**Values of maximum atomic spin moments across crystals that contain manganese**

Below are calculated maximum atomic spin moments for 8 crystals that contain manganese. The method throughout is r2SCAN, and the code is the unnamed code. The crystal structures were relaxed beforehand with PBE, not with the method used for these values. We list the mean atomic mass for reference only, since it comes from the formula and not from the calculations.

```
crystal        structure  mean atomic mass (u)  max. spin moment of an atom (μB)
Na2MgMn3O8          R-3m                 25.94                              2.61
ZrMn2WO8            Amm2                 42.74                              3.12
Nb5Mn5Si6           P31m                 56.73                              3.42
Zr5Mn5Si6           P31m                 56.21                              3.49
MnFe2Ni9            Cmmm                 57.91                              3.61
Mn3Fe2CoPt2         C2/m                 90.70                              3.70
Mn2Fe2CoNiPt2       C2/m                 91.17                              3.73
MnFe4Pd11             Cm                 90.56                              4.02
```

- Of all the entries, MnFe4Pd11 has the largest maximum atomic spin moment, at 4.02 μB, and Na2MgMn3O8 has the smallest, at 2.61 μB.
- If you sort by mean atomic mass, you will see the maximum atomic spin moment climb along with it for most of the crystals, though not for every one.
- An exception to watch for is Nb5Mn5Si6. Its mean atomic mass of 56.73 u is above the 56.21 u of Zr5Mn5Si6, and still its maximum atomic spin moment (3.42 μB) is smaller than that of Zr5Mn5Si6 (3.49 μB).